The table lists the work function and density of states near the Fermi level of 14 films with (10-10) faces. All values were calculated with r2SCAN in GPAW.

| crystal | crystal structure | film | work function (eV) | DOS within 0.2 eV of the Fermi level (states/eV per atom) |
|---|---|---|---|---|
| NbS(10-10) | NiAs type | 8.5 Å | 4.196 | 0.6 |
| Hf2TiC3(10-10) | P-3m1 | 5.5 Å | 3.760 | 0.4 |
| LaInPt(10-10) | P-62m | 19.8 Å | 2.878 | 0.7 |
| TiGaNi(10-10) | P-62m | 17.4 Å | 4.256 | 0.6 |
| YGaPt(10-10) | P-62m | 6.3 Å | 3.058 | 0.7 |
| AlInAs2(10-10) | P-3m1 | 13.3 Å | 5.266 | 0.4 |
| NiSe(10-10) | NiAs type | 15.8 Å | 5.202 | 0.6 |
| CoCuSn2(10-10) | P-3m1 | 10.3 Å | 4.390 | 0.7 |
| ZnGaAu(10-10) | P-62m | 18.8 Å | 4.682 | 0.3 |
| CaCdPb(10-10) | P-62m | 20.0 Å | 3.189 | 0.2 |
| NbMo2(10-10) | P-3m1 | 3.9 Å | 4.201 | 1.1 |
| Ir(10-10) | hcp | 7.1 Å | 5.390 | 1.3 |
| YOs2(10-10) | P6_3/mmc | 4.5 Å | 3.076 | 1.3 |
| Mg2Sc(10-10) | P6_3/mmc | 11.1 Å | 3.515 | 1.1 |

The work function does not follow the density of states near the Fermi level in any clear way here. The largest work function belongs to Ir(10-10). The smallest work function belongs to LaInPt(10-10).